Density and lattice parameter a of crystals of the NiAs type

We calculated density and lattice parameter a for 13 crystals of the NiAs type with AM05, using SIESTA, and put the results in the table below. The mean atomic mass is fixed by the formula alone and isn't an output of the calculations.

\begin{tabular}{lrrr}
\hline
crystal & mean atomic mass (u) & density (g/cm³) & a (Å) \\
\hline
NbTe & 110.3 & 7.92 & 4.4931 \\
AlSb & 74.4 & 5.32 & 4.1229 \\
NiSb & 90.2 & 8.83 & 3.9289 \\
InN & 64.4 & 8.13 & 3.2720 \\
NiAs & 66.8 & 7.93 & 3.6096 \\
PbSe & 143.1 & 8.03 & 4.2558 \\
TiTe & 87.7 & 6.99 & 3.6428 \\
NiP & 44.8 & 6.16 & 3.4043 \\
NiBi & 133.8 & 11.64 & 4.1405 \\
CdSe & 95.7 & 6.92 & 4.0081 \\
MgTe & 76.0 & 4.77 & 4.2197 \\
AlN & 20.5 & 3.99 & 2.8418 \\
PbS & 119.6 & 7.45 & 4.1025 \\
\hline
\end{tabular}

Roughly speaking, crystals with a larger lattice parameter a tend to have a higher mean atomic mass too. AlSb and NiSb don't follow the trend. The lattice parameter a of AlSb is 4.1229 Å, that of NiSb 3.9289 Å, yet AlSb has the lower mean atomic mass: 74.4 u against 90.2 u. Lattice parameter a increases step by step as one element moves down its group: NiP 3.4043 Å, NiAs 3.6096 Å, NiSb 3.9289 Å, NiBi 4.1405 Å.